For 8 crystals of space group P3m1 that contain arsenic, the table gives the band gaps obtained from LDA calculations in SIESTA. Before these calculations, all structures were relaxed with r2SCAN. Unlike the other columns, the mean atomic mass comes from the formula rather than from the calculations.

```
crystal	band gap (eV)	mean atomic mass (u)
Al5GaSb3As3	0.00	66
AlGaSbAs	0.26	73
Al6As5P	1.59	47
GaInAs2	0.00	84
Ga6As5P	0.53	69
GaB2As3	0.35	53
In2SbAs	0.00	107
In6As5P	0.00	91
```

Along the series Al6As5P 1.59 eV, Ga6As5P 0.53 eV, In6As5P 0.00 eV, where one element moves down its group, the band gap falls at each step. Where the mean atomic mass is higher, the band gap is usually smaller. The tendency does not hold for AlGaSbAs and Al5GaSb3As3. Of the two, AlGaSbAs has the higher mean atomic mass (73 u against 66 u), while its band gap is larger: 0.26 eV against 0.00 eV. Of the entries, 3 contain phosphorus, and their mean band gap is 0.71 eV, compared with 0.12 eV for the remaining crystals.

The band gaps here come from LDA, which usually gives values smaller than measured.